**Calculated volume per atom and shear modulus of crystals of space group Pmmm**

In the table that follows, 9 crystals of space group Pmmm are listed together with their volume per atom and shear modulus, as calculated with MACE-MPA-0 in MACE.

\begin{tabular}{lrr}
\hline
crystal & volume per atom (Å³) & shear modulus (GPa) \\
\hline
Ba3SrBiSb & 43.2 & 12.5 \\
Sn4Se3S & 27.1 & 19.8 \\
NiIr3Si8 & 15.1 & 34.9 \\
InSnBrO3 & 16.6 & 48.4 \\
HfTiNb2O8 & 12.1 & 77.5 \\
Fe2Co3Pd3 & 13.2 & 81.8 \\
Fe2Co3Pt3 & 13.2 & 96.3 \\
FeCo2Pt3 & 13.7 & 102.4 \\
TiGeO4 & 10.2 & 105.5 \\
\hline
\end{tabular}

The volume per atom tends to be smaller where the shear modulus is higher. The tendency does not hold for FeCo2Pt3 and HfTiNb2O8. Here FeCo2Pt3 has the higher shear modulus (102.4 GPa, against 77.5 GPa for HfTiNb2O8), but its volume per atom, 13.7 Å³, is larger than the 12.1 Å³ found for HfTiNb2O8. The 3 crystals that contain iron have a mean shear modulus of 93.5 GPa, while the mean for the remaining crystals is 49.8 GPa. Of all entries, the shear modulus of TiGeO4 is the highest, with 105.5 GPa. The shear modulus of Ba3SrBiSb is the lowest, with 12.5 GPa.